**Formation energy and maximum atomic spin moment of crystals of space group C2/m that contain oxygen**

Here 12 crystals of space group C2/m that contain oxygen appear with their formation energy and maximum atomic spin moment, each computed with PBE+U using VASP 6.6.1.

\begin{tabular}{lrr}
\hline
crystal & formation energy (eV/atom) & max. spin moment of an atom (μB) \\
\hline
V3ZnCu2O8 & -1.92 & 1.35 \\
CrOsO4 & -1.81 & 2.81 \\
Rb2CrW3O12 & -2.25 & 2.06 \\
Li4V3GaO8 & -2.44 & 1.86 \\
Li3Co2BiO6 & -1.71 & 2.71 \\
Na3Mn2IrO6 & -1.78 & 4.43 \\
Gd2Re2Br2O7 & -2.49 & 6.85 \\
MgFeMo2O8 & -2.21 & 3.75 \\
Ba3Nb2FeO9 & -3.09 & 3.75 \\
Ba2SrMn6O15 & -2.18 & 3.34 \\
LuVMn6O12 & -2.24 & 3.99 \\
Li2V3InO8 & -2.37 & 1.85 \\
\hline
\end{tabular}

Across these crystals, the maximum atomic spin moment does not follow the formation energy in any clear way.